## Maximum atomic spin moment and density of states near the Fermi level for a set of iron-doped crystals that contain sulfur

For 12 iron-doped crystals that contain sulfur, maximum atomic spin moment and density of states near the Fermi level were calculated with VASP 6.6.1 at the PBE+D3(BJ) level, and the results are collected below.

| crystal | crystal structure | defect | max. spin moment of an atom (μB) | DOS within 0.4 eV of the Fermi level (states/eV per atom) |
|---|---|---|---|---|
| TaMoSe2S2 | P-6m2 | Fe-doped, −3% biaxial strain in the (0001) plane, cell of 24 atoms | 1.5 | 0.602 |
| NbMoS4 | P-6m2 | Fe-doped, cell of 24 atoms | 1.2 | 0.510 |
| NbWSe2S2 | P3m1 | Fe-doped, cell of 24 atoms | 1.5 | 0.504 |
| VWS4 | P-6m2 | Fe-doped, cell of 24 atoms | 1.3 | 0.454 |
| TiNbMo2S8 | P3m1 | Fe-doped, cell of 36 atoms | 1.2 | 0.417 |
| V2W2SeS7 | Pm | Fe-doped, cell of 24 atoms | 0.5 | 0.415 |
| NbMo3S8 | Pmm2 | Fe-doped, cell of 24 atoms | 1.2 | 0.401 |
| VW2MoS8 | Pmm2 | Fe-doped, cell of 24 atoms | 1.3 | 0.379 |
| TaW2MoS8 | Pmm2 | Fe-doped, cell of 48 atoms | 0.8 | 0.315 |
| TaMo3S8 | P-6m2 | Fe-doped, cell of 36 atoms | 1.1 | 0.304 |
| TiMoSeS3 | P3m1 | Fe-doped, cell of 24 atoms | 1.2 | 0.253 |
| VMoSeS3 | P3m1 | Fe-doped, cell of 24 atoms | 0.0 | 0.189 |

With some exceptions, the crystals whose density of states near the Fermi level is higher also show a larger maximum atomic spin moment. Against this trend, Fe-doped V2W2SeS7 has a higher density of states near the Fermi level than Fe-doped TiMoSeS3 (0.415 states/eV per atom and 0.253 states/eV per atom), but its maximum atomic spin moment of 0.5 μB is smaller than the 1.2 μB of Fe-doped TiMoSeS3.